# How crystals of four elements compare in volume per atom and minimum direct gap

For 9 crystals of four elements, the volume per atom and minimum direct gap were calculated with r2SCAN+D3(BJ) in GPAW, and the table gathers the results.

```
crystal      structure  volume per atom (Å³)  minimum direct gap (eV)
Bi2Sb2Te5S        C2/m                  32.4                     0.31
Bi5SbTe5Se4       P3m1                  31.7                     0.55
ZnCd2Te2S         P3m1                  29.0                     0.35
CdCu2SiTe4       I-42m                  27.4                     0.81
AlGa3Sb2As2         Cm                  25.4                     0.35
Mg3HgSe2S2        P3m1                  25.0                     1.69
SrBiS2F         P4/nmm                  22.6                     0.97
BaCuTeF         P4/nmm                  22.6                     1.19
Ga3CuP2S2        P-4m2                  19.4                     1.08
```

Where the volume per atom is larger, the minimum direct gap is usually smaller. One pair that goes against it is Mg3HgSe2S2 and Ga3CuP2S2. Although Mg3HgSe2S2 has the larger volume per atom, 25.0 Å³ compared with 19.4 Å³, its minimum direct gap of 1.69 eV is larger than the 1.08 eV of Ga3CuP2S2. Splitting the table helps: the 3 entries that contain antimony average 0.40 eV in minimum direct gap, the remaining ones 1.01 eV. Bi2Sb2Te5S has the smallest minimum direct gap in the set, 0.31 eV, while that of Mg3HgSe2S2 is the largest, at 1.69 eV.